Listed below are 8 crystals of space group P-1 with their volume per atom, formation energy, band gap and density. These are calculated values, obtained with PBE in VASP 6.6.1.

\begin{tabular}{lrrrr}
\hline
crystal & volume per atom (Å³) & formation energy (eV/atom) & band gap (eV) & density (g/cm³) \\
\hline
LaLuTa2O8 & 13.00 & -3.260 & 4.069 & 8.553 \\
HfSiSn2O8 & 10.47 & -2.181 & 2.266 & 7.559 \\
CuWSe4 & 22.31 & -0.092 & 0.000 & 6.987 \\
CoCuAs4 & 17.72 & -0.070 & 0.000 & 6.594 \\
RuP4 & 15.75 & -0.470 & 1.078 & 4.743 \\
AgGeF6 & 14.39 & -1.895 & 0.000 & 4.247 \\
Na4SeO5 & 12.78 & -1.318 & 1.219 & 3.259 \\
MgMoH2O5 & 12.23 & -1.927 & 4.011 & 3.050 \\
\hline
\end{tabular}

AgGeF6 and MgMoH2O5 have nearly the same formation energy (−1.895 eV/atom and −1.927 eV/atom) but clearly different values of band gap (0.000 eV and 4.011 eV). The formation energy and the band gap tend to move in opposite directions: crystals with a higher formation energy mostly show a smaller band gap. This does not hold for RuP4 and AgGeF6. The formation energy of RuP4 is higher, at −0.470 eV/atom against −1.895 eV/atom, but its band gap is larger, at 1.078 eV against 0.000 eV. Taking separately the 4 crystals that contain oxygen, I find a mean band gap of 2.891 eV, compared with 0.270 eV for the other crystals.